# Table of density, minimum optical phonon frequency and maximum zone-centre phonon frequency without LO shift for crystals of space group C2/m that contain bromine

Listed below are the density, minimum optical phonon frequency and maximum zone-centre phonon frequency without LO shift of 7 crystals of space group C2/m that contain bromine. All values were calculated with PET-OMat-S+D3(BJ) in UPET.

```
crystal   density (g/cm³)  min. optical phonon at Γ (cm⁻¹)  max. phonon at Γ, no LO shift (cm⁻¹)
InAuBr4             5.925                              -50                                 183.3
CaCdBr4             4.270                               45                                 219.8
GaAgBr4             5.120                               41                                 228.9
ScAuBr4             5.326                              -43                                 263.4
NbBiBr8             4.807                               29                                 276.1
Mg2SnBr6            4.133                               39                                 286.4
GaAuBr4             5.641                              -74                                 318.6
```

The density is highest for InAuBr4 (5.925 g/cm³) and lowest for Mg2SnBr6 (4.133 g/cm³). As a tendency, a lower density is found together with a higher minimum optical phonon frequency. Against this tendency, InAuBr4 has a higher minimum optical phonon frequency than GaAuBr4 (-50 cm⁻¹ and -74 cm⁻¹) and still a higher density (5.925 g/cm³ and 5.641 g/cm³). The mean density is 5.631 g/cm³ for the 3 crystals that contain gold and 4.582 g/cm³ for the others. Where a frequency is negative, it stands for an imaginary mode, and the structure is then not stable in this form.